This table brings together the lattice parameter a and minimum direct gap of 9 crystals of space group P-4m2 that contain phosphorus. The numbers come from calculations with SCAN in VASP. Unlike the other columns, the mean atomic mass is taken straight from the formula.

| crystal | a (Å) | minimum direct gap (eV) | mean atomic mass (u) |
|---|---|---|---|
| In2AsP | 4.2380 | 0.423 | 83.88 |
| AlIn5P6 | 4.1140 | 1.326 | 65.58 |
| Ga2SbP | 4.0889 | 0.295 | 73.05 |
| AlGaIn2P4 | 3.9955 | 1.701 | 56.28 |
| GaInP2 | 3.9863 | 1.273 | 61.62 |
| Ga2AsP | 3.9288 | 1.363 | 61.34 |
| Ga3InP4 | 3.9184 | 1.668 | 55.99 |
| GaAlP2 | 3.8634 | 1.972 | 39.66 |
| GaBP2 | 3.4794 | 1.035 | 35.62 |

The largest lattice parameter a belongs to In2AsP and the smallest lattice parameter a to GaBP2, with 4.2380 Å and 3.4794 Å respectively. Sorting the table by lattice parameter a shows that the mean atomic mass mostly increases along with it, in the sense that a larger lattice parameter a tends to go with a higher mean atomic mass. Not every crystal fits, though. AlIn5P6 has a lattice parameter a of 4.1140 Å against 4.0889 Å for Ga2SbP, but its mean atomic mass, at 65.58 u, is lower than the 73.05 u of Ga2SbP. Of all the crystals, 5 contain indium. Their mean lattice parameter a is 4.0504 Å, against 3.8401 Å for the remaining ones.